The volume per atom and maximum zone-centre phonon frequency without LO shift of crystals that contain bismuth from calculation

All values in the table were calculated with PBEsol in VASP and give the volume per atom and maximum zone-centre phonon frequency without LO shift of 11 crystals that contain bismuth.

```
crystal     structure  volume per atom (Å³)  max. phonon at Γ, no LO shift (cm⁻¹)
K2TlBiCl6       Fm-3m                 35.56                                269.07
KZnBi          P4/nmm                 29.95                                152.89
In3BiP2         I-4m2                 29.09                                291.72
AlIn3BiAs3       Amm2                 29.02                                293.02
Tl2BiSbSe4       C2/m                 28.13                                150.31
NaHg2Bi       Heusler                 25.33                                133.11
Li3LaBi2        P-3m1                 23.64                                358.44
AgBiO2       P6_3/mmc                 18.14                                601.70
ScBiO3           P4mm                 14.25                                606.20
RuBiO3            R3c                 11.79                                564.69
LaAl2BiO6      P4/mmm                 10.65                                747.75
```

Where the maximum zone-centre phonon frequency without LO shift is higher, the volume per atom is mostly smaller. Compared with NaHg2Bi, K2TlBiCl6 has the higher maximum zone-centre phonon frequency without LO shift (269.07 cm⁻¹ against 133.11 cm⁻¹), yet its volume per atom is larger, at 35.56 Å³ against 25.33 Å³. Of all entries, LaAl2BiO6 has the highest maximum zone-centre phonon frequency without LO shift and NaHg2Bi the lowest maximum zone-centre phonon frequency without LO shift, with 747.75 cm⁻¹ and 133.11 cm⁻¹.